The table below lists 7 crystals with the rock-salt structure with their shear modulus and Debye temperature, all calculated with HSE06 in the unnamed code.

```
crystal  shear modulus (GPa)  elastic Debye temperature (K)
ZnS                       53                         425.83
YS                        44                         366.10
LaS                       43                         311.28
HfN                      172                         515.84
BaS                       26                         254.05
TaN                      132                         446.27
CeS                       54                         340.40
```

The shear modulus and the Debye temperature mostly move together here. A crystal with a higher shear modulus usually also has a higher Debye temperature. For CeS against ZnS it works the other way: the higher shear modulus belongs to CeS (54 GPa against 53 GPa), but the Debye temperature of CeS is lower (340.40 K against 425.83 K). The shear modulus is highest for HfN (172 GPa) and lowest for BaS (26 GPa).